Calculated degree of spin polarisation near the Fermi level, Fermi velocity and net spin moment per atom of crystals of the Cu3Au type

The table lists the degree of spin polarisation near the Fermi level, Fermi velocity and net spin moment per atom of 9 crystals of the Cu3Au type, calculated with PBEsol in CP2K.

| crystal | degree of spin polarisation (%) | mean Fermi velocity (×10⁵ m/s) | net moment per atom (μB) |
|---|---|---|---|
| GaNi3 | 37 | 2.32 | 0.172 |
| Fe3Ge | 55 | 2.71 | 1.600 |
| Fe3W | 43 | 3.20 | 0.517 |
| VPt3 | 72 | 2.70 | 0.318 |
| GaFe3 | 33 | 2.83 | 1.745 |
| Fe3Pd | 72 | 3.21 | 2.138 |
| MnNi3 | 7 | 2.78 | 1.193 |
| Ti3Mn | 3 | 2.75 | 0.523 |
| Fe3Ni | 4 | 2.78 | 1.753 |

No crystal in the table exceeds the Fermi velocity of Fe3Pd (3.21 ×10⁵ m/s), and none falls below that of GaNi3 (2.32 ×10⁵ m/s). The Fermi velocity and the net spin moment per atom tend to increase together across the table. An exception is Fe3W: its Fermi velocity is higher than that of Fe3Ge (3.20 ×10⁵ m/s against 2.71 ×10⁵ m/s), yet its net spin moment per atom is smaller (0.517 μB against 1.600 μB). Averaged over the 5 crystals that contain iron, the Fermi velocity is 2.95 ×10⁵ m/s, against 2.64 ×10⁵ m/s for the rest. The Fermi velocity hardly separates Fe3Ge from VPt3, at 2.71 ×10⁵ m/s and 2.70 ×10⁵ m/s, while the net spin moment per atom does, at 1.600 μB and 0.318 μB.